We calculated the mean nearest-neighbour distance, density, formation energy and minimum direct gap of 14 crystals that contain silicon at the revTPSS level with VASP. The values are listed in the table below.

\begin{tabular}{lrrrrr}
\hline
crystal & structure & mean nearest-neighbour distance (Å) & density (g/cm³) & formation energy (eV/atom) & minimum direct gap (eV) \\
\hline
Si3SnC4 & P3m1 & 1.905 & 4.45 & 0.0318 & 2.3 \\
Si3N4 & Fd-3m & 1.808 & 4.00 & -1.0851 & 3.4 \\
Si3CO8 & C2/m & 1.662 & 4.02 & -1.8189 & 3.1 \\
Mg4Si2GeSnN8 & P1 & 1.861 & 4.00 & -0.8657 & 2.9 \\
Si3GeO8 & C2/m & 1.785 & 4.73 & -2.4657 & 3.8 \\
Si2GeC3 & P3m1 & 1.892 & 4.22 & -0.1400 & 2.9 \\
SiGe5 & I-4m2 & 2.442 & 4.79 & 0.0131 & 0.5 \\
SiC7 & P-43m & 1.630 & 3.39 & 0.3970 & 2.8 \\
Si5Ge & P3m1 & 2.361 & 2.87 & 0.0132 & 1.5 \\
SiGe4 & I-4m2 & 2.441 & 4.70 & 0.0164 & 0.3 \\
ZrSi3O8 & C2/m & 1.813 & 4.64 & -2.7680 & 3.2 \\
Si3PbC4 & P3m1 & 1.912 & 5.82 & 0.2883 & 1.0 \\
TiPtSi & half-Heusler & 2.532 & 9.00 & -0.8894 & 1.8 \\
SiSn & wurtzite & 2.597 & 4.50 & 0.1649 & 0.2 \\
\hline
\end{tabular}

In most cases, a crystal whose mean nearest-neighbour distance is larger has a minimum direct gap that is smaller. ZrSi3O8 and SiC7 provide a counterexample. The mean nearest-neighbour distance of ZrSi3O8 is larger (1.813 Å against 1.630 Å), but the minimum direct gap of ZrSi3O8 is larger (3.2 eV against 2.8 eV). Another such case involves Si3N4 and Si3CO8. Here Si3N4 has the larger mean nearest-neighbour distance (1.808 Å versus 1.662 Å), whereas its minimum direct gap (3.4 eV) is larger than that of Si3CO8 (3.1 eV).